For this exercise we take 11 crystals of three elements and tabulate their shear modulus, elastic constant C12 and density, values that were calculated with PET-OMat-S using UPET.

| crystal | structure | shear modulus (GPa) | C12 (GPa) | density (g/cm³) |
|---|---|---|---|---|
| Li2CrF6 | P4_2/mnm | 23.14 | 44 | 3.06 |
| Zn6AsP3 | R-3m | 23.95 | 51 | 4.82 |
| LiGaGe | half-Heusler | 30.86 | 32 | 4.57 |
| Mg3PH3 | Pm-3m | 37.55 | 23 | 1.58 |
| NbInPt | half-Heusler | 57.66 | 114 | 10.78 |
| ZnSiN2 | R3m | 91.02 | 100 | 4.69 |
| Hf3CN | R-3 | 109.31 | 127 | 12.99 |
| CoPtMo2 | I4/mmm | 112.31 | 239 | 13.05 |
| Ta2NbC3 | P-62c | 121.39 | 193 | 11.02 |
| Si4GeC5 | I-4m2 | 172.80 | 19 | 3.77 |
| Ta2VC3 | P-3m1 | 188.15 | 175 | 11.80 |

As a rule, though not without exceptions, a higher elastic constant C12 goes together with a higher density in this table. A case that runs against it is Ta2NbC3, whose elastic constant C12 of 193 GPa exceeds the 127 GPa of Hf3CN, while its density of 11.02 g/cm³ is lower than the value for Hf3CN, 12.99 g/cm³. Among the crystals, 4 contain carbon. Their mean density is 9.89 g/cm³, against 6.08 g/cm³ for the others.